For 10 zinc-doped crystals, we calculated the maximum gap near the Fermi level and substitution energy with r2SCAN+rVV10, using the unnamed plane-wave code. The results are collected in the table.

```
crystal,crystal structure,defect,max. gap near the Fermi level (eV),substitution energy (eV)
In2Si2O7,Fd-3m,"Zn-doped, cell of 44 atoms",2.71,1.95
CdAg2SiS4,Pmn2_1,"Zn-doped, cell of 32 atoms",1.58,-0.20
GeO2,P3_121,"Zn-doped, cell of 27 atoms",3.18,5.61
CaF2,fluorite,"Zn-doped, cell of 24 atoms",7.03,5.64
Ga3InP4,Amm2,"Zn-doped, cell of 32 atoms",1.43,0.48
CdGeP2,I-42d,"Zn-doped, cell of 32 atoms",1.28,1.22
Mg2AlAgTe4,I-42m,"Zn-doped, cell of 40 atoms",2.26,1.27
InSe,P6_3/mmc,"Zn-doped, cell of 32 atoms",0.23,0.80
PbTe,rock salt,"Zn-doped, cell of 32 atoms",0.95,0.71
Ga3InAs4,Amm2,"Zn-doped, cell of 32 atoms",0.51,0.43
```

As a tendency, a crystal with a larger maximum gap near the Fermi level also has a higher substitution energy. Not every pair fits. Take Zn-doped CdAg2SiS4 (maximum gap near the Fermi level 1.58 eV, substitution energy -0.20 eV) and Zn-doped InSe (maximum gap near the Fermi level 0.23 eV, substitution energy 0.80 eV): Zn-doped CdAg2SiS4 has the larger maximum gap near the Fermi level, yet its substitution energy is lower. With 7.03 eV, the maximum gap near the Fermi level of Zn-doped CaF2 is the largest in this table. The maximum gap near the Fermi level of Zn-doped InSe, 0.23 eV, is the smallest.

The defects are neutral, and their energies are given for atoms exchanged with the pure elements.